Calculated defect formation energy, outward shift of the neighbours and maximum shift of a host atom of antimony vacancies

Below are 7 antimony vacancies with their defect formation energy, outward shift of the neighbours and maximum shift of a host atom. We computed them with PBE, using GPAW.

\begin{tabular}{lrrrrr}
\hline
crystal & crystal structure & defect & defect formation energy (eV) & mean outward shift of neighbours (Å) & max. shift of a host atom (Å) \\
\hline
Ga4SbAs3 & P-43m & Sb vacancy, cell of 31 atoms & 2.7 & -0.32 & 0.32 \\
BaPtSb & P-6m2 & Sb vacancy, cell of 23 atoms & 2.6 & 0.18 & 0.18 \\
SnBiSbTe4 & – & Sb vacancy, sheet, cell of 27 atoms & 2.0 & 0.04 & 0.19 \\
GaInSbAs & R3m & Sb vacancy, cell of 27 atoms & 2.8 & -0.13 & 0.89 \\
Li3Sb & Fm-3m & Sb vacancy, cell of 31 atoms & 0.9 & -0.07 & 0.17 \\
BiSbTe2Se & – & Sb vacancy, sheet, cell of 34 atoms & 2.4 & 0.06 & 0.11 \\
Ga2InSb3 & P3m1 & Sb vacancy (next to 1 Ga and 3 In), cell of 23 atoms & 1.9 & -0.27 & 0.49 \\
\hline
\end{tabular}

Across the table, the outward shift of the neighbours ranges from -0.32 Å for the Sb vacancy in Ga4SbAs3 to 0.18 Å for the Sb vacancy in BaPtSb. Crystals with a larger maximum shift of a host atom mostly have a smaller outward shift of the neighbours. The trend fails for the Sb vacancy in GaInSbAs and the Sb vacancy in Ga4SbAs3. The Sb vacancy in GaInSbAs has the larger maximum shift of a host atom of the two, 0.89 Å against 0.32 Å. Still, its outward shift of the neighbours is larger, at -0.13 Å against -0.32 Å. Crystals that contain gallium (3 of them) average -0.24 Å in outward shift of the neighbours, the rest 0.05 Å. The defects are neutral. Their energies are for atoms exchanged with the pure elements.